For 6 crystals that contain rubidium, I calculated the minimum direct gaps with HSEsol in VASP 6.6.1, and the results are in the table below. Before these calculations, I relaxed the structures with LDA. The mean atomic mass in the table is not a calculated result. It follows directly from the formula.

| crystal | structure | minimum direct gap (eV) | mean atomic mass (u) |
|---|---|---|---|
| RbNaPb2Cl6 | P4/mmm | 2.227 | 74 |
| RbKCl2 | P4/mmm | 6.562 | 49 |
| RbNaPb2F6 | P4/mmm | 4.724 | 64 |
| RbNaPb2I6 | P4/mmm | 1.431 | 128 |
| RbLiO | P6_3/mmc | 4.159 | 36 |
| RbNaPb2Br6 | P4/mmm | 1.728 | 100 |

Crystals with a larger minimum direct gap mostly have a lower mean atomic mass, though not in every case. Against this, RbKCl2 has a larger minimum direct gap than RbLiO (6.562 eV against 4.159 eV), while its mean atomic mass is higher: 49 u against 36 u. In terms of minimum direct gap, the range runs from 1.431 eV for RbNaPb2I6 up to 6.562 eV for RbKCl2.